## Calculated band gap, maximum zone-centre phonon frequency without LO shift and basal-plane lattice thermal conductivity at 300 K of crystals that contain aluminium

Here we compare 15 crystals that contain aluminium in terms of their band gap, maximum zone-centre phonon frequency without LO shift and basal-plane lattice thermal conductivity at 300 K. The values were computed with PBEsol, using the unnamed plane-wave code.

| crystal | structure | band gap (eV) | max. phonon at Γ, no LO shift (cm⁻¹) | basal-plane lattice thermal conductivity at 300 K (W/(m K)) |
|---|---|---|---|---|
| AlIn3Sb4 | P3m1 | 0.000 | 300.6 | 9 |
| Al2In3Sb5 | I-4m2 | 0.271 | 311.8 | 10 |
| Al3Ga2InAs6 | P3m1 | 0.343 | 371.7 | 22 |
| AlGaIn2N4 | R3m | 0.487 | 762.5 | 73 |
| Ga3AlAs4 | P3m1 | 0.593 | 364.2 | 31 |
| AlGa2InP4 | P3m1 | 0.996 | 441.1 | 40 |
| Al2GaInN4 | P3m1 | 1.112 | 781.2 | 102 |
| GaAl3As4 | R3m | 1.167 | 376.3 | 42 |
| GaAlAs2 | I-42d | 1.181 | 357.5 | 33 |
| AlGa3P4 | P3m1 | 1.347 | 443.3 | 64 |
| Al4GaAs5 | I-4 | 1.347 | 352.9 | 39 |
| Al5GaP6 | P3m1 | 1.386 | 475.7 | 54 |
| Al6As5P | P3m1 | 1.544 | 434.1 | 47 |
| AlGa4N5 | I-4m2 | 2.079 | 759.9 | 125 |
| AlN | R3m | 3.712 | 843.8 | 226 |

On the whole, the maximum zone-centre phonon frequency without LO shift is higher in crystals whose basal-plane lattice thermal conductivity at 300 K is higher, although not in every case. One exception is Al4GaAs5: its basal-plane lattice thermal conductivity at 300 K of 39 W/(m K) is higher than that of Al3Ga2InAs6 (22 W/(m K)), but its maximum zone-centre phonon frequency without LO shift, 352.9 cm⁻¹, is lower than the 371.7 cm⁻¹ of Al3Ga2InAs6. If we separate out the 4 crystals that contain nitrogen, their mean basal-plane lattice thermal conductivity at 300 K comes to 132 W/(m K), while the rest average 36 W/(m K). The basal-plane lattice thermal conductivity at 300 K spans a range from 9 W/(m K) for AlIn3Sb4 to 226 W/(m K) for AlN.